The table lists 9 sulfur vacancies in crystals that contain sulfur with their maximum atomic spin moment, maximum shift of a host atom and outward shift of the neighbours. We calculate all values with PBEsol in the unnamed code.

```
crystal	crystal structure	defect	max. spin moment of an atom (μB)	max. shift of a host atom (Å)	mean outward shift of neighbours (Å)
CaFeSO	P6_3mc	S vacancy, cell of 31 atoms	3.055	0.650	-0.59
TaCr3Ag2S8	R-3m	S vacancy (next to 1 Ag and 3 Cr), cell of 27 atoms	2.736	1.671	-0.40
CaSO4	Pmn2_1	S vacancy, cell of 23 atoms	1.581	0.688	-0.29
GaMo4S8	F-43m	S vacancy (3-fold site), cell of 25 atoms	0.000	0.091	-0.07
Co3Sn2S2	R-3m	S vacancy, cell of 27 atoms	0.647	0.135	-0.03
Nb4VS8	P6_3/mmc	S vacancy (4-fold site), cell of 25 atoms	1.481	0.054	0.00
Nb3CrS6	P6_322	S vacancy, cell of 39 atoms	2.720	0.092	0.02
NdS	rock salt	S vacancy, cell of 31 atoms	3.392	0.030	0.03
GdS	rock salt	S vacancy, cell of 31 atoms	6.798	0.035	0.04
```

Crystals with a larger maximum shift of a host atom mostly have a smaller outward shift of the neighbours. The S vacancy in CaFeSO has a maximum shift of a host atom of 0.650 Å and an outward shift of the neighbours of −0.59 Å. The S vacancy in TaCr3Ag2S8 has a larger maximum shift of a host atom, 1.671 Å. Its outward shift of the neighbours, −0.40 Å, is nonetheless larger. This pair goes against the trend. The maximum shift of a host atom ranges from 0.030 Å for the S vacancy in NdS to 1.671 Å for the S vacancy in TaCr3Ag2S8.